This table covers density, formation energy and mean nearest-neighbour distance for 8 crystals that contain lead. The numbers come from calculations. They were run in VASP 6.6.1 with PBE. The mean atomic mass comes straight from the chemical formula. It is not part of the calculations.

```
crystal       structure  density (g/cm³)  mean atomic mass (u)  formation energy (eV/atom)  mean nearest-neighbour distance (Å)
MgPt6PbO8          Pm-3           12.689                 95.62                      -0.694                                 2.13
Pb2TeO             R-3m            9.046                139.50                      -0.550                                 2.85
Zn2Pb       cubic Laves            8.880                112.65                       0.106                                 2.98
SnPb3F10           Pmmm            7.587                 66.45                      -2.301                                 2.35
Pb4Te2SeS            Pm            7.569                149.38                      -0.455                                 3.02
Ti3Pb3S2O2           C2            7.093                 86.13                      -0.981                                 2.30
Ge3Pb             P-4m2            6.207                106.27                       0.176                                 2.60
Sn3PbSeS3        P4/mmm            5.829                 92.31                      -0.420                                 2.97
```

- Compare the mean nearest-neighbour distance with the mean atomic mass. Crystals with a larger mean nearest-neighbour distance mostly have a higher mean atomic mass too. This is a tendency, not a rule.
- An exception is SnPb3F10 compared with MgPt6PbO8. Its mean nearest-neighbour distance is larger: 2.35 Å versus 2.13 Å. Its mean atomic mass is lower: 66.45 u versus 95.62 u.
- A further exception follows. For Sn3PbSeS3, the mean nearest-neighbour distance is 2.97 Å. For Ge3Pb, it is 2.60 Å. So Sn3PbSeS3 has the larger mean nearest-neighbour distance. But the mean atomic mass of Sn3PbSeS3 is lower, at 92.31 u against 106.27 u for Ge3Pb.
- The top value of the mean nearest-neighbour distance belongs to Pb4Te2SeS: 3.02 Å. The bottom value belongs to MgPt6PbO8: 2.13 Å.